### Results of a calculation of minimum direct gaps for crystals that contain oxygen

For this numerical experiment the minimum direct gaps of 10 crystals that contain oxygen were calculated with LDA, using GPAW, and the results are collected in the following table. The geometries entering the calculations had been obtained earlier by relaxation with r2SCAN+D3(BJ). The mean atomic mass in the table is not a result of the calculations but follows directly from the chemical formula.

| crystal | structure | minimum direct gap (eV) | mean atomic mass (u) |
|---|---|---|---|
| AlHO2 | Cmc2_1 | 5.408 | 15.0 |
| H2SeO3 | P1 | 4.527 | 21.5 |
| CaH2O2 | P-3m1 | 4.101 | 14.8 |
| As2O3 | Fd-3m | 4.063 | 39.6 |
| H2SeO4 | P2_12_12_1 | 3.569 | 20.7 |
| PbO | Pbcm | 2.248 | 111.6 |
| Hg2TeO3 | Pma2 | 2.210 | 96.1 |
| Hg4TeSO8 | P2 | 1.456 | 77.9 |
| W4Se5O3 | Cm | 0.964 | 98.2 |
| Bi2S2O | P4/nmm | 0.778 | 99.6 |

The minimum direct gap of AlHO2, 5.408 eV, is the largest in the set, whereas that of Bi2S2O, 0.778 eV, is the smallest. Crystals with a higher mean atomic mass tend to have a smaller minimum direct gap, although the trend is not strict. An exception to the trend appears when PbO is compared with Hg4TeSO8. The mean atomic mass of PbO, 111.6 u, is higher than that of Hg4TeSO8, 77.9 u, and still its minimum direct gap is larger, 2.248 eV against 1.456 eV. For the 4 crystals that contain hydrogen, the mean minimum direct gap is 4.401 eV, and for all other crystals in the table it is 1.953 eV.